Calculated longitudinal speed of sound and volume per atom for crystals that contain nitrogen

Using the unnamed code with PBEsol, the longitudinal speed of sound and volume per atom were calculated for 13 crystals that contain nitrogen, and the results are collected in the table below.

```
crystal,longitudinal speed of sound (km/s),volume per atom (Å³)
Zr4As3N (Pm-3m),5.9,17.98
Zr2HfAlN (Cmcm),5.9,16.86
SrCuN (P6_3/mmc),5.1,14.72
SrTaNO2 (C2/m),6.4,13.05
Nb2Ag2N3F3 (C2),4.6,12.74
AlGa3In2N6 (P3m1),6.7,12.55
HfN (NiAs type),6.1,11.42
Hf2NbCN2 (P3m1),6.6,11.35
ZrHfNb2N4 (P3m1),7.4,10.99
Sc3AlInN5 (Cm),8.6,10.90
BeCuN (P2_1/c),6.5,9.93
Ti3NbN4 (P4/mmm),9.4,9.63
B6PN5 (Cm),14.5,6.77
```

- Among these crystals, the longitudinal speed of sound is highest for B6PN5 (14.5 km/s) and lowest for Nb2Ag2N3F3 (4.6 km/s).
- Crystals with a larger volume per atom mostly have a lower longitudinal speed of sound, although this is a tendency and not a strict rule.
- Zr4As3N departs from this tendency: its volume per atom is larger than that of Nb2Ag2N3F3 (17.98 Å³ against 12.74 Å³), yet its longitudinal speed of sound is higher (5.9 km/s against 4.6 km/s).
- Likewise, AlGa3In2N6 does not follow the pattern when it is compared with BeCuN. With 12.55 Å³ for AlGa3In2N6 and 9.93 Å³ for BeCuN, AlGa3In2N6 has the larger volume per atom, but its longitudinal speed of sound is higher (6.7 km/s against 6.5 km/s).